Calculated electron affinity, ionisation energy and minimum direct gap in films that contain aluminium

Calculations with LDA in GPAW gave electron affinity, ionisation energy and minimum direct gap for 10 films that contain aluminium. The table collects the results. Relaxation of the structures was done separately, with PBE.

```json
[
  {"crystal": "Al2SbAs(100)", "crystal structure": "P-4m2", "film": "19.1 Å", "electron affinity (eV)": 4.49, "ionisation energy (eV)": 5.089, "minimum direct gap (eV)": 1.10},
  {"crystal": "AlGa2As3(010)", "crystal structure": "Imm2", "film": "12.2 Å", "electron affinity (eV)": 4.40, "ionisation energy (eV)": 5.303, "minimum direct gap (eV)": 1.09},
  {"crystal": "Al3Ga2As5(100)", "crystal structure": "Imm2", "film": "6.1 Å", "electron affinity (eV)": 5.12, "ionisation energy (eV)": 5.440, "minimum direct gap (eV)": 0.60},
  {"crystal": "Al2Ga3As3P2(100)", "crystal structure": "Imm2", "film": "6.0 Å", "electron affinity (eV)": 5.04, "ionisation energy (eV)": 5.443, "minimum direct gap (eV)": 0.66},
  {"crystal": "AlAs(110)", "crystal structure": "zinc blende", "film": "10.1 Å", "electron affinity (eV)": 4.75, "ionisation energy (eV)": 5.520, "minimum direct gap (eV)": 1.27},
  {"crystal": "AlGaPN(11-20)", "crystal structure": "P3m1", "film": "5.3 Å", "electron affinity (eV)": 4.78, "ionisation energy (eV)": 5.654, "minimum direct gap (eV)": 1.08},
  {"crystal": "AlP(110)", "crystal structure": "zinc blende", "film": "5.8 Å", "electron affinity (eV)": 5.37, "ionisation energy (eV)": 5.740, "minimum direct gap (eV)": 0.52},
  {"crystal": "AlGa3AsP3(010)", "crystal structure": "Cm", "film": "3.9 Å", "electron affinity (eV)": 3.97, "ionisation energy (eV)": 5.827, "minimum direct gap (eV)": 1.97},
  {"crystal": "GaAlN2(11-20)", "crystal structure": "P3m1", "film": "7.9 Å", "electron affinity (eV)": 3.99, "ionisation energy (eV)": 6.032, "minimum direct gap (eV)": 2.05},
  {"crystal": "VAlO4(100)", "crystal structure": "I-4m2", "film": "5.5 Å", "electron affinity (eV)": 6.95, "ionisation energy (eV)": 7.689, "minimum direct gap (eV)": 0.79}
]
```

Crystals with a larger electron affinity mostly have a smaller minimum direct gap. The rule has exceptions. One exception is AlAs(110). Its electron affinity of 4.75 eV exceeds the 4.40 eV of AlGa2As3(010). Its minimum direct gap, 1.27 eV, is nevertheless larger than the 1.09 eV of AlGa2As3(010). The comparison of VAlO4(100) with Al3Ga2As5(100) gives one more exception. The electron affinity is 6.95 eV for VAlO4(100) and 5.12 eV for Al3Ga2As5(100), so VAlO4(100) has the larger value. The minimum direct gap is 0.79 eV for VAlO4(100) and 0.60 eV for Al3Ga2As5(100), which makes it larger for VAlO4(100). The minimum direct gap is largest for GaAlN2(11-20) (2.05 eV). It is smallest for AlP(110) (0.52 eV).